## Calculated surface energy and mean nearest-neighbour distance for films with (11-20) faces

Each row gives surface energy and mean nearest-neighbour distance for one of 12 films with (11-20) faces. The numbers were calculated with PET-OMAD-S, using UPET.

```
crystal           crystal structure    film  surface energy (J/m²)  mean nearest-neighbour distance (Å)
SiSnC2(11-20)                  P3m1   5.0 Å                  1.857                                1.895
Si2GeC(11-20)                  P3m1   6.8 Å                  0.559                                1.995
Ga5AsP2N2(11-20)                R3m   5.4 Å                  0.645                                2.089
MgZn3HgS5(11-20)                R3m   3.9 Å                  0.340                                2.270
GeSnPb3C3(11-20)               P3m1   9.9 Å                  0.874                                2.271
Al2SbAs(11-20)                  R3m   8.4 Å                  0.615                                2.499
ZnCd4Te5(11-20)                 R3m   4.5 Å                  0.223                                2.693
AlAg(11-20)                    R-3m   7.3 Å                  1.147                                2.708
MgTe(11-20)                wurtzite   6.8 Å                  0.339                                2.734
TiAl4(11-20)                   R-3m   7.3 Å                  1.382                                2.745
ZrTe(11-20)                 WC type  11.4 Å                  1.126                                2.859
BiSb(11-20)                     R3m  13.3 Å                  0.413                                2.974
```

The surface energy ranges from 0.223 J/m² for ZnCd4Te5(11-20) to 1.857 J/m² for SiSnC2(11-20). Sorting by mean nearest-neighbour distance does not bring any clear order into the surface energy. The mean nearest-neighbour distance of ZnCd4Te5(11-20) (2.693 Å) is close to that of AlAg(11-20) (2.708 Å). The surface energy, however, is 0.223 J/m² for ZnCd4Te5(11-20) and 1.147 J/m² for AlAg(11-20).